Calculated Young's modulus and effective electron mass of crystals of space group Cm

The table collects PBE results from the unnamed code for the Young's modulus and effective electron mass of 12 crystals of space group Cm.

\begin{tabular}{lrr}
\hline
crystal & Young's modulus (GPa) & electron mass (mₑ) \\
\hline
Sc2AlInN4 & 302.42 & 0.530 \\
Al2Ga3InN6 & 240.76 & 0.186 \\
ScAl3In2N6 & 182.14 & 0.239 \\
In2SiGeO7 & 133.43 & 0.287 \\
YAlIn2N4 & 130.83 & 0.140 \\
Ga2SiGeO7 & 128.94 & 0.317 \\
ZnBe3Te2SeS & 98.38 & 0.288 \\
Al4In2As5P & 89.83 & 0.079 \\
Al5GaSb2As4 & 89.27 & 0.085 \\
Ti4SN4O & 68.59 & 1.012 \\
Zn3HgTe2SeS & 54.51 & 0.049 \\
Sc2Sn2Te5 & 53.41 & 0.785 \\
\hline
\end{tabular}

Of all crystals listed, Sc2AlInN4 shows the highest Young's modulus, at 302.42 GPa, while Sc2Sn2Te5 shows the lowest, at 53.41 GPa. Knowing the effective electron mass of a crystal here says little about its Young's modulus. Averaged over the 6 crystals that contain indium, the Young's modulus is 179.90 GPa, compared with 82.18 GPa for the rest.